Calculated mean nearest-neighbour distance, band gap and formation energy of crystals of 5 elements

For 17 crystals of 5 elements, the mean nearest-neighbour distance, band gap and formation energy were calculated with PBEsol, using GPAW 26.7.0, and the results are collected in the table.

| crystal | structure | mean nearest-neighbour distance (Å) | band gap (eV) | formation energy (eV/atom) |
|---|---|---|---|---|
| KCdCO3F | P-6m2 | 1.76 | 1.953 | -1.77 |
| Zn2Cd2GeSnO8 | Pmm2 | 1.99 | 0.618 | -1.45 |
| Zr2HfTiPb4O12 | Amm2 | 2.07 | 2.166 | -2.49 |
| NaHfNbPbO6 | F-43m | 2.16 | 2.595 | -2.54 |
| BaCaZrHfO6 | I-4 | 2.19 | 3.864 | -3.36 |
| HfCuAgHgS4 | I-4 | 2.36 | 0.636 | -0.62 |
| AlGa3Te2Se2S2 | P1 | 2.39 | 1.678 | -0.59 |
| Ti3Co2PtSi2Ge | Amm2 | 2.40 | 0.000 | -0.83 |
| Ni2AgAuPd2Sn2 | P3m1 | 2.51 | 0.000 | -0.02 |
| AlGaIn2SbAs3 | Cm | 2.55 | 0.000 | -0.19 |
| TiSn3Te3SeS4 | Cm | 2.59 | 0.000 | -0.47 |
| AlCdAgHgTe4 | I-4 | 2.69 | 0.525 | -0.28 |
| TaNbGe2BiSb | Imm2 | 2.76 | 0.000 | -0.23 |
| ScGe2BiTe4Se | Cm | 2.79 | 0.561 | -0.41 |
| Cs2InAgBr2Cl4 | I4/mmm | 2.81 | 0.426 | -1.40 |
| CsKSI3Br3 | R3m | 2.83 | 0.642 | -0.91 |
| CsRbYTlCl6 | F-43m | 2.91 | 3.815 | -1.97 |

In most pairs of crystals, the one with the larger band gap has the lower formation energy. AlGa3Te2Se2S2 and Cs2InAgBr2Cl4 go against this tendency: AlGa3Te2Se2S2 has the larger band gap (1.678 eV against 0.426 eV), yet its formation energy is higher, -0.59 eV/atom against -1.40 eV/atom. Likewise, the band gap of AlCdAgHgTe4 is larger than that of Ti3Co2PtSi2Ge, with 0.525 eV against 0.000 eV, while the formation energy of AlCdAgHgTe4 is higher, at -0.28 eV/atom against -0.83 eV/atom.

Measured band gaps are usually larger than those calculated with PBEsol. It should be kept in mind that some of these crystals exist only on paper, and calculations like these do not show whether they can be made.